Crystals that contain sulfur: band gaps

Here are band gaps for 6 crystals that contain sulfur. The calculations used LAK and were carried out in VASP. Geometries were taken from an r2SCAN relaxation done beforehand. The column of mean atomic mass comes from the chemical formula alone.

| crystal | structure | band gap (eV) | mean atomic mass (u) |
|---|---|---|---|
| TiSn3Te4S4 | C2/m | 0.00 | 86.89 |
| TaSbS5 | I4mm | 0.00 | 66.14 |
| PdS | P4_2/m | 0.29 | 69.24 |
| ZrHfS4 | R-3m | 0.46 | 66.33 |
| NbInCS | R3m | 0.92 | 62.95 |
| AlS | Pnnm | 2.43 | 29.52 |

Crystals with a larger band gap mostly have a lower mean atomic mass. PdS and TaSbS5 are one exception to this. The band gap of PdS is larger (0.29 eV against 0.00 eV). Its mean atomic mass is higher (69.24 u against 66.14 u).